Below are the Debye temperature and minimum optical phonon frequency of 11 crystals of space group C2/m. They were calculated with the unnamed plane-wave code, using PBEsol.

| crystal | elastic Debye temperature (K) | min. optical phonon at Γ (cm⁻¹) |
|---|---|---|
| VW2Si6 | 638 | 166.69 |
| MoP2 | 618 | 186.09 |
| Si4Ge | 537 | 90.50 |
| CoRuSi4 | 484 | 124.33 |
| TaAsP | 441 | 129.00 |
| NbRu4Mo | 363 | −103.49 |
| Y2InCu3O6 | 338 | 24.46 |
| CdSn5S6 | 255 | 35.51 |
| Ta2I | 255 | 38.92 |
| SiGePb | 233 | 32.62 |
| Cs2NaCuO2 | 123 | 51.98 |

At 638 K, VW2Si6 showed the highest Debye temperature of the table. Cs2NaCuO2 showed the lowest Debye temperature, at 123 K. Crystals with a higher minimum optical phonon frequency mostly had a higher Debye temperature as well. Against this tendency, the Debye temperature of Cs2NaCuO2 (123 K) was lower than that of NbRu4Mo (363 K), even though its minimum optical phonon frequency was higher (51.98 cm⁻¹ against −103.49 cm⁻¹). In the phonon table, negative frequencies were used to denote imaginary frequencies. An imaginary frequency indicated that the structure was not stable in the form that was calculated.